Calculations with r2SCAN in VASP 6.6.1 provided the distance to the site's neighbours and change in volume per atom of the 20 point defects in crystals that contain germanium in the table.

```
crystal    crystal structure                      defect  mean distance to neighbours (Å)  change in volume (%)
ZnGeH6                   R-3  Cu-doped, cell of 32 atoms                            1.649                 -7.08
HfTi2GeO8                 P3                     12.5% N                            1.958                  2.87
Ge3Sn2C                 P3m1   B-doped, cell of 24 atoms                            2.060                  0.09
Si13Ge3                  R3m   C-doped, cell of 32 atoms                            2.063                 -3.78
Si9Ge                    I-4   B-doped, cell of 30 atoms                            2.067                 -3.01
Ge3Sn3N8                R-3m  In-doped, cell of 28 atoms                            2.103                  3.25
Si6GeC5                 P31m  Sn-doped, cell of 36 atoms                            2.184                  2.24
ZnGeN2                  R-3m  Mg-doped, cell of 28 atoms                            2.213                 -0.16
SiGe2C3                   Cm  Sb-doped, cell of 36 atoms                            2.213                  1.88
Si4GeSnC4                I-4  Pb-doped, cell of 40 atoms                            2.427                  1.85
SiGe                    R-3m  As-doped, cell of 32 atoms                            2.485                 -0.09
MgGeP2                 I-42d                      25% Ag                            2.490                 -1.13
Pt8Si3Ge                C2/m                    16.7% Ga                            2.526                  0.39
Ge5C                   I-4m2  Al-doped, cell of 30 atoms                            2.529                  3.77
Fe3Ge             Cu3Au type  Ni-doped, cell of 32 atoms                            2.577                 -0.33
NiPdGe2               P2_1/m                      25% Ga                            2.586                 -0.79
Si3Ge2                    Cm  Sb-doped, cell of 30 atoms                            2.600                  1.77
NiPdGe                P4/nmm                      25% Fe                            2.619                  1.39
Ge3Sn                  P-6m2                      25% In                            2.678                 -0.37
GeSnPb2                  R3m                    14.3% Sb                            2.994                  1.92
```

Sorting the crystals by change in volume per atom does not produce any clear ordering in distance to the site's neighbours. Of the crystals in the table, GeSnPb2 with 14.3% Sb has the largest distance to the site's neighbours (2.994 Å) and Cu-doped ZnGeH6 the smallest distance to the site's neighbours (1.649 Å).